**Computed mean nearest-neighbour distance and band gap of films with (110) faces that contain indium**

The table below lists mean nearest-neighbour distance and band gap for 13 films with (110) faces that contain indium. All values were calculated with LDA in SIESTA.

```
crystal          crystal structure                     film  mean nearest-neighbour distance (Å)  band gap (eV)
InCuSe2(110)                 I-42d                    4.1 Å                               2.4310            1.3
InCuTe2(110)                 I-42d                    4.4 Å                               2.5784            1.0
InAs(110)              zinc blende                    8.8 Å                               2.6141            0.9
InN(110)               zinc blende                    7.1 Å                               2.1000            0.7
In2SbAs(110)                     –   9 Å, As at the surface                               2.7029            0.7
InSb(110)              zinc blende                   13.7 Å                               2.7982            0.6
ScInN2(110)                 P4/mmm                    9.2 Å                               2.2007            0.2
In(110)                        bcc                   10.5 Å                               3.1416            0.0
Ga3In2N5(110)                    –   8 Å, In at the surface                               2.0771            0.0
Zn2GaInNi4(110)                  –   8 Å, In at the surface                               2.4079            0.0
In2SbN(110)                      –    9 Å, N at the surface                               2.3822            0.0
Li2InPd(110)                 F-43m                    8.9 Å                               2.6419            0.0
Ga6In4Cu5(110)                   –  10 Å, In at the surface                               2.4651            0.0
```

The band gap does not follow the mean nearest-neighbour distance in any clear way in this set. The mean nearest-neighbour distance of In(110) is the largest in the set (3.1416 Å). The mean nearest-neighbour distance of Ga3In2N5(110) is the smallest (2.0771 Å).